The density and mean nearest-neighbour distance of crystals of three elements

This table holds calculated density and mean nearest-neighbour distance for 7 crystals of three elements. The method was PBEsol, run in VASP 6.6.1.

```
crystal	density (g/cm³)	mean nearest-neighbour distance (Å)
Ni2WMo (Pmm2)	12.9	2.579
HgCdTe2 (Cm)	6.9	2.814
GaIn2Te3 (P-3m1)	6.8	3.006
Cu3TeSe2 (P3m1)	6.5	2.424
Ti2AlCu (P4/mmm)	5.2	2.713
LiBiBr6 (R-3)	5.1	2.663
Mg2Zn3Te5 (Imm2)	4.9	2.662
```

In density, Ni2WMo leads the table with 12.9 g/cm³. Mg2Zn3Te5 comes last with 4.9 g/cm³. No clear trend links the density to the mean nearest-neighbour distance in these crystals.